For 11 crystals of space group P2_1/c we calculated the longitudinal speed of sound, Debye temperature, lattice parameter b and shear modulus with PET-OMAD-S in UPET 0.3.1, and the results are in the table below.

```
crystal    longitudinal speed of sound (km/s)  elastic Debye temperature (K)   b (Å)  shear modulus (GPa)
Ag2Te                                    3.18                         164.01  4.4031                   16
OsP4                                     6.59                         512.22  4.6647                  101
TiO2                                     8.46                         726.09  4.8548                  100
ZrSnO4                                   7.16                         549.84  5.1323                   92
MgBeS4                                   7.14                         551.21  5.7730                   50
RuAsS                                    6.34                         489.78  5.8729                  101
PdPtAs4                                  4.85                         339.75  5.9933                   67
Pt2SiGe                                  4.37                         282.93  5.9959                   58
Pd2SiGe                                  4.99                         328.98  6.2157                   51
HfS2                                     4.26                         306.49  6.3217                   43
TaInSe2S2                                4.37                         291.22  6.3560                   40
```

On the whole, the longitudinal speed of sound and the Debye temperature go up together: a higher longitudinal speed of sound tends to come with a higher Debye temperature. Pt2SiGe and HfS2 do not follow this. The longitudinal speed of sound of Pt2SiGe is higher (4.37 km/s versus 4.26 km/s), but its Debye temperature of 282.93 K is lower than the 306.49 K of HfS2.